**Maximum zone-centre phonon frequency without LO shift and Debye temperature of crystals that contain titanium**

Tabulated are calculated maximum zone-centre phonon frequency without LO shift and Debye temperature (MACE-MPA-0, MACE 0.3.16) for 10 crystals that contain titanium.

| crystal | structure | max. phonon at Γ, no LO shift (cm⁻¹) | elastic Debye temperature (K) |
|---|---|---|---|
| TiNbN2 | Imma | 575.45 | 643 |
| ZrHfTi2Si4 | Pm | 383.72 | 515 |
| TiTaWC3 | Imm2 | 638.33 | 612 |
| TiFe2Pd | P4mm | 221.35 | 350 |
| Ti3NbN4 | Cmmm | 584.96 | 742 |
| HfTiTa2Si4 | R3m | 352.76 | 367 |
| TiAlCo2 | P4/mmm | 366.81 | 506 |
| TiNb2Co7Mo3 | R3m | 276.62 | 411 |
| TiCo6SiGe5 | P6mm | 352.74 | 483 |
| Ti2N2O | I4/mmm | 698.49 | 477 |

Among these crystals, Ti3NbN4 shows the highest Debye temperature and TiFe2Pd the lowest, with 742 K and 350 K. Crystals with a higher maximum zone-centre phonon frequency without LO shift mostly have a higher Debye temperature as well. One departure: Ti2N2O exceeds TiNbN2 in maximum zone-centre phonon frequency without LO shift (698.49 cm⁻¹ against 575.45 cm⁻¹), while its Debye temperature of 477 K is lower than the 643 K of TiNbN2.